Listed below are the electron affinity, ionisation energy, mean nearest-neighbour distance and minimum direct gap of 7 films with (110) faces, as calculated with PBEsol in Quantum ESPRESSO.

| crystal | crystal structure | film | electron affinity (eV) | ionisation energy (eV) | mean nearest-neighbour distance (Å) | minimum direct gap (eV) |
|---|---|---|---|---|---|---|
| ZrO2(110) | I4_1/amd | 8.5 Å | 2.7 | 6.3 | 1.98 | 3.616 |
| TiO2(110) | I4_1/amd | 8.0 Å | 4.4 | 7.0 | 1.82 | 2.585 |
| CsF(110) | rock salt | 6.3 Å | 0.9 | 5.0 | 2.89 | 4.174 |
| AgCl(110) | rock salt | 15.4 Å | 4.7 | 5.5 | 2.66 | 0.845 |
| ZnS(110) | zinc blende | 9.5 Å | 3.6 | 6.0 | 2.28 | 2.387 |
| GaP(110) | – | 10 Å, P at the surface | 4.5 | 5.3 | 2.34 | 1.611 |
| Zn2SO(110) | P4/mmm | 7.1 Å | 4.7 | 5.2 | 2.18 | 1.555 |

Crystals with a higher ionisation energy mostly have a smaller mean nearest-neighbour distance, though not every pair follows this. Against this tendency, AgCl(110) has a higher ionisation energy than Zn2SO(110) (5.5 eV against 5.2 eV) but a larger mean nearest-neighbour distance (2.66 Å against 2.18 Å). The largest mean nearest-neighbour distance in the table belongs to CsF(110), at 2.89 Å, and the smallest to TiO2(110), at 1.82 Å.